## Calculated band gap and net spin moment per atom of crystals that contain barium

For 7 crystals that contain barium, the band gap and net spin moment per atom were calculated with WC. The calculations were performed with Quantum ESPRESSO, and the results are collected in the table. Prior to these calculations, all structures had been relaxed with PBE. Unlike the other columns, the mean atomic mass is not obtained from the calculations but from the formula of each crystal.

```
crystal    structure  band gap (eV)  net moment per atom (μB)  mean atomic mass (u)
Ba2NiMoO6      Fm-3m           0.70                       0.2                    53
BaSrMn2O6   P6_3/mmc           0.45                       0.6                    43
Ba2LaRuO6        R-3           0.24                       0.3                    61
Ba2FeMoO6      Fm-3m           0.00                       0.4                    52
BaLiTiH6       F-43m           0.00                       0.1                    22
Ba2CoMoO6      Fm-3m           0.00                       0.3                    53
Ba2TaFeO6     P4/mmm           0.00                       0.4                    61
```

No clear relation between the net spin moment per atom and the mean atomic mass is apparent in this table. The net spin moment per atom ranges from 0.1 μB for BaLiTiH6 to 0.6 μB for BaSrMn2O6.